# Computed volume per atom and density for a set of crystals that contain tantalum

For 16 crystals that contain tantalum, the volume per atom and density were calculated with PBEsol, using Quantum ESPRESSO. The table collects the results. Unlike the other columns, the mean atomic mass comes from the chemical formula, not from the calculations.

```
crystal       structure  mean atomic mass (u)  volume per atom (Å³)  density (g/cm³)
KTaCu2Se4          Ama2                    83                24.850            5.538
TaGe        zinc blende                   127                24.127            8.726
TaNb3S8            P2/m                    60                18.929            5.235
TaAl5              R-3c                    53                15.962            5.476
TaMo2            I4/mmm                   124                15.961           12.930
Rb2KTaO8          I-42m                    43                15.895            4.518
TaNb3P4            Pmm2                    73                15.526            7.801
Ba2YTaO6         P4/mmm                    64                14.934            7.122
TaPtSi             Pnma                   135                14.891           15.021
TaAlRu2         Heusler                   103                14.335           11.876
BaCaScTaO6        F-43m                    50                13.288            6.239
Ca2TiTaO6          I4/m                    40                11.614            5.790
ZrTa2C3           P-3m1                    82                11.459           11.814
TaC           rock salt                    96                10.940           14.644
TaWC2              C2/m                    97                10.589           15.243
Ta2VCN2            P3m1                    75                10.138           12.363
```

TaWC2 has the highest density in the table, 15.243 g/cm³, and Rb2KTaO8 has the lowest, at 4.518 g/cm³. In general, the density is higher where the mean atomic mass is higher, though not in every case.

TaGe and TaC go against the tendency. With 127 u against 96 u, the mean atomic mass of TaGe is higher, while its density, 8.726 g/cm³, is lower than that of TaC, 14.644 g/cm³. Why is TaGe the less dense crystal despite its heavier atoms? Its atoms take up more room, 24.127 Å³ per atom compared with 10.940 Å³ for TaC. Since density is mean atomic mass divided by volume per atom, this accounts for the difference. The 4 crystals that contain carbon have a mean density of 13.516 g/cm³, the others one of 8.023 g/cm³. The mean atomic mass hardly separates KTaCu2Se4 from ZrTa2C3 (83 u against 82 u). Their densities, 5.538 g/cm³ and 11.814 g/cm³, differ clearly.